Tungsten-doped crystals: distance to the site's neighbours, substitution energy and change in volume per atom

Here we consider 7 tungsten-doped crystals and report their distance to the site's neighbours, substitution energy and change in volume per atom, which were calculated at the rVV10 level with the unnamed plane-wave code.

| crystal | crystal structure | defect | mean distance to neighbours (Å) | substitution energy (eV) | change in volume (%) |
|---|---|---|---|---|---|
| GeBi2Te4 | R-3m | W-doped, cell of 28 atoms | 2.866 | 2.48 | -1.775 |
| NbMoTe4 | P-6m2 | W-doped, cell of 24 atoms | 2.779 | 0.60 | 0.064 |
| TaMo4Se10 | P1 | W-doped, cell of 30 atoms | 2.574 | 0.40 | -0.050 |
| NbS3 | P-1 | W-doped, cell of 32 atoms | 2.555 | 2.21 | -1.548 |
| TiNb2PtS8 | P3m1 | W-doped, cell of 48 atoms | 2.477 | 1.72 | -0.347 |
| Sb2S3 | Pnma | W-doped, cell of 40 atoms | 2.459 | 1.51 | -0.771 |
| TiMo3S8 | P-6m2 | W-doped, cell of 48 atoms | 2.440 | 0.19 | 0.039 |

A larger change in volume per atom generally goes along with a lower substitution energy in this set. Among the departures from this tendency is W-doped NbMoTe4. Its change in volume per atom of 0.064 % exceeds the -0.050 % of W-doped TaMo4Se10, whereas its substitution energy (0.60 eV) is higher than the 0.40 eV found for W-doped TaMo4Se10.

The defects considered here are neutral, and their energies refer to atoms exchanged with the pure elements.